Below are 6 films that contain oxygen. For each one, the table shows the band gap and mean nearest-neighbour distance that come out of our vdW-DF calculations in SIESTA.

\begin{tabular}{lrrrr}
\hline
crystal & crystal structure & film & band gap (eV) & mean nearest-neighbour distance (Å) \\
\hline
SiO2(0001) & P3\_221 & 7.3 Å & 3.52 & 1.611 \\
ZnWO4(001) & P2/c & 7.5 Å & 2.66 & 1.859 \\
IrO2(100) & rutile & 11.4 Å & 0.00 & 1.991 \\
Mg2ZnCdO4(11-20) & R3m & 4.7 Å & 0.99 & 1.992 \\
ZrO2(100) & P4\_2/nmc & 7.2 Å & 3.44 & 2.045 \\
MgO(001) & rock salt & 4.3 Å & 3.50 & 2.154 \\
\hline
\end{tabular}

Mean nearest-neighbour distance goes up and down with no clear relation to band gap in these crystals.